Maximum atomic spin moment and mean nearest-neighbour distance for a set of films that contain fluorine

For 8 films that contain fluorine, we calculated the maximum atomic spin moment and mean nearest-neighbour distance using PBE as implemented in Quantum ESPRESSO 7.5, and the results are collected here.

| crystal | crystal structure | film | max. spin moment of an atom (μB) | mean nearest-neighbour distance (Å) |
|---|---|---|---|---|
| AlFeF5(100) | Immm | 7.2 Å | 3.305 | 1.8201 |
| LiFeF4(100) | Cmmm | 9.7 Å | 3.667 | 1.8795 |
| MgNiF4(100) | Cmmm | 6.6 Å | 1.628 | 1.9579 |
| CrCuF4(100) | Cmmm | 10.1 Å | 2.826 | 1.9687 |
| VBiN2F2(010) | Cmmm | 3.8 Å | 0.746 | 1.9925 |
| Rb2LiFeF6(11-20) | P-3m1 | 12.1 Å | 3.911 | 2.1140 |
| Rb2KCrF6(110) | Fm-3m | 12.7 Å | 2.355 | 2.1818 |
| Cs2TlFeF6(110) | Fm-3m | 9.9 Å | 3.865 | 2.2491 |

Cs2TlFeF6(110) shows the largest mean nearest-neighbour distance in the table, at 2.2491 Å, while AlFeF5(100) shows the smallest, at 1.8201 Å. The maximum atomic spin moment does not follow the mean nearest-neighbour distance in any obvious way here.